# Maximum shift of a host atom and outward shift of the neighbours for a set of point defects in crystals that contain tungsten

For 6 point defects in crystals that contain tungsten, the maximum shift of a host atom and outward shift of the neighbours were calculated with rev-vdW-DF2, using Quantum ESPRESSO 7.5, and are given below.

| crystal | crystal structure | defect | max. shift of a host atom (Å) | mean outward shift of neighbours (Å) |
|---|---|---|---|---|
| WMo3Te8 | P-6m2 | W-on-Mo antisite (site 2 of 2), cell of 36 atoms | 0.00 | 0.00 |
| WMoTe4 | Pmma | Mo-on-W antisite, cell of 24 atoms | 0.00 | 0.00 |
| WMo3Te6Se2 | Pmm2 | Se vacancy, cell of 23 atoms | 0.08 | −0.03 |
| TiWTe2Se2 | P-6m2 | Se-on-Te antisite, cell of 24 atoms | 0.05 | −0.05 |
| TaWTeS3 | P3m1 | S vacancy (site 2 of 3), cell of 23 atoms | 0.07 | −0.06 |
| W2Mo2Te5Se3 | P3m1 | Te vacancy (site 5 of 5), cell of 35 atoms | 0.27 | −0.23 |

In most cases, a larger outward shift of the neighbours went with a smaller maximum shift of a host atom. One counterexample was the Se vacancy in WMo3Te6Se2, whose outward shift of the neighbours of −0.03 Å was larger than that of the Se-on-Te antisite in TiWTe2Se2, at −0.05 Å. Its maximum shift of a host atom, 0.08 Å, was nevertheless larger than the 0.05 Å found for the Se-on-Te antisite in TiWTe2Se2.